**Density and shear modulus across a set of crystals of space group Pm-3m**

We calculated the density and shear modulus of 9 crystals of space group Pm-3m with PET-OMAD-S, running the calculations in UPET 0.3.1. The table gathers the results.

```
crystal   density (g/cm³)  shear modulus (GPa)
Pb4Te3Se              8.3                 20.6
La4PTe3               6.5                 14.3
La4PS3                5.6                 30.6
Cs3KF4                4.3                 11.7
Cd8Cu3Pt              8.9                 15.2
K8SeS3                2.0                 10.1
Sr3PbSe4              5.5                 25.3
K3LiI4                3.3                  6.4
Na8Se3O               2.7                 13.4
```

As a rough rule, crystals with a higher density also tend to have a higher shear modulus. The trend breaks for Cd8Cu3Pt and La4PS3: Cd8Cu3Pt has a higher density (8.9 g/cm³, against 5.6 g/cm³ for La4PS3), but the shear modulus of Cd8Cu3Pt is lower, at 15.2 GPa against 30.6 GPa.

If we take only the crystals that contain potassium, there are 3 of them, and their mean density is 3.2 g/cm³. The remaining ones come to 6.2 g/cm³. For density, the table runs from 2.0 g/cm³ for K8SeS3 up to 8.9 g/cm³ for Cd8Cu3Pt.